C-axis product of resistivity and mean free path and basal-plane Drude plasma energy for a set of crystals that contain platinum

Collected here are the c-axis product of resistivity and mean free path and basal-plane Drude plasma energy of 17 crystals that contain platinum, as obtained from r2SCAN calculations in the unnamed plane-wave code.

| crystal | c-axis product of resistivity and mean free path (×10⁻¹⁶ Ω m²) | basal-plane Drude plasma energy (eV) |
|---|---|---|
| Al3CuPt (P3m1) | 20.42 | 5.621 |
| Al4CuPt (I422) | 10.36 | 7.197 |
| PtGe (wurtzite) | 11.33 | 4.297 |
| CuPt3 (I4/mmm) | 9.75 | 5.271 |
| Cu2Pt (CdI2 type) | 11.09 | 7.850 |
| CuPt (R-3m) | 15.27 | 8.089 |
| Pt3Rh (P4/mmm) | 4.56 | 7.803 |
| Pt3Re (I4/mmm) | 16.03 | 6.774 |
| Pt3Ru (P4/mmm) | 7.89 | 7.547 |
| Pt4SiGe (P4/mmm) | 6.73 | 5.936 |
| Cu2AgPt (I4/mmm) | 8.86 | 6.212 |
| CaPt5 (P6/mmm) | 8.59 | 4.678 |
| PtRh (P-3m1) | 6.63 | 7.433 |
| CuPt (WC type) | 13.66 | 7.893 |
| AgPt (P4/nmm) | 16.41 | 6.829 |
| Pt2SiGe (P4/mmm) | 9.41 | 6.689 |
| Al2CuPt3 (P4/mmm) | 25.92 | 7.693 |

Here, basal-plane Drude plasma energy and c-axis product of resistivity and mean free path vary without any clear connection between them. Close in basal-plane Drude plasma energy (7.803 eV and 7.893 eV), the crystals Pt3Rh and CuPt (WC type) are far apart in c-axis product of resistivity and mean free path, at 4.56 ×10⁻¹⁶ Ω m² and 13.66 ×10⁻¹⁶ Ω m². Taken on their own, the 3 crystals that contain germanium give a mean basal-plane Drude plasma energy of 5.641 eV, against 6.921 eV for the rest. With 8.089 eV, CuPt (R-3m) shows the highest basal-plane Drude plasma energy of the set, whereas PtGe, at 4.297 eV, shows the lowest basal-plane Drude plasma energy.